### Elastic constant C44, maximum zone-centre phonon frequency without LO shift and Debye temperature of crystals of space group I-4m2

Table entries give the elastic constant C44, maximum zone-centre phonon frequency without LO shift and Debye temperature for 13 crystals of space group I-4m2. These values come from PBE calculations carried out in CP2K 2026.2.

| crystal | C44 (GPa) | max. phonon at Γ, no LO shift (cm⁻¹) | elastic Debye temperature (K) |
|---|---|---|---|
| Cd3Se2S | 22 | 245.30 | 192 |
| In3SbP2 | 32 | 288.83 | 242 |
| Al2InAs2N | 40 | 423.69 | 339 |
| Al3SbAs2 | 45 | 359.98 | 346 |
| Si2Ge3Sn | 54 | 376.75 | 363 |
| Si2Sn | 53 | 427.58 | 379 |
| HfGeO4 | 42 | 701.93 | 407 |
| SiGe | 66 | 463.42 | 447 |
| ZrGeO4 | 38 | 690.88 | 460 |
| Al3AsP2 | 58 | 433.50 | 482 |
| Si2Ge | 70 | 470.97 | 498 |
| SnSiO4 | 70 | 807.01 | 537 |
| YTaSi2O8 | 91 | 1027.02 | 610 |

The elastic constant C44 ranges from 22 GPa for Cd3Se2S to 91 GPa for YTaSi2O8. In general, the elastic constant C44 rises with the Debye temperature, though not in every case. The tendency does not hold for ZrGeO4 and Si2Ge3Sn: ZrGeO4 has the higher Debye temperature, 460 K against 363 K, but a lower elastic constant C44, 38 GPa against 54 GPa. Among the 6 entries that contain silicon, the mean elastic constant C44 is 67 GPa. Among the other entries, it is 40 GPa.